The table below lists the shear modulus and Debye temperature of 15 crystals that contain fluorine, all calculated with PET-MAD-S 1.6 in UPET.

```
crystal           structure  shear modulus (GPa)  elastic Debye temperature (K)
CsKPdF6               F-43m                  5.8                            154
Cs3RbF4               Pm-3m                 11.9                            184
NaAgAu2F8              I422                 16.6                            219
Na2ClF               P4/mmm                 19.4                            365
CsSnF3     cubic perovskite                 19.4                            242
CaIF                 P4/nmm                 19.6                            246
Li2PbF6                P321                 20.0                            285
Sn3PbF8               Pm-3m                 21.8                            252
SnPb3F8               Pm-3m                 23.6                            235
Rb2MgF4              I4/mmm                 25.0                            328
RbKCd2F6              Fm-3m                 26.0                            311
K2MgF4               I4/mmm                 30.7                            441
K3Mg2CdF9             P-3m1                 37.7                            448
LuYF6                  P2/m                 40.6                            372
AlF3              ReO3 type                 76.8                            739
```

Among the crystals listed, AlF3 has the highest shear modulus, at 76.8 GPa, while CsKPdF6 has the lowest, at 5.8 GPa. In general, the Debye temperature rises with the shear modulus, though not in every case. One departure concerns SnPb3F8 and Na2ClF. The shear modulus is 23.6 GPa for SnPb3F8 and 19.4 GPa for Na2ClF, while the Debye temperature is 235 K and 365 K respectively, so the Debye temperature of SnPb3F8 is lower despite the higher shear modulus. A mean shear modulus of 12.4 GPa is found for the 3 crystals that contain caesium, against 29.8 GPa for all other entries.

Not every crystal considered here is necessarily one that can be made, and calculations of this kind do not settle the question. Some exist only on paper.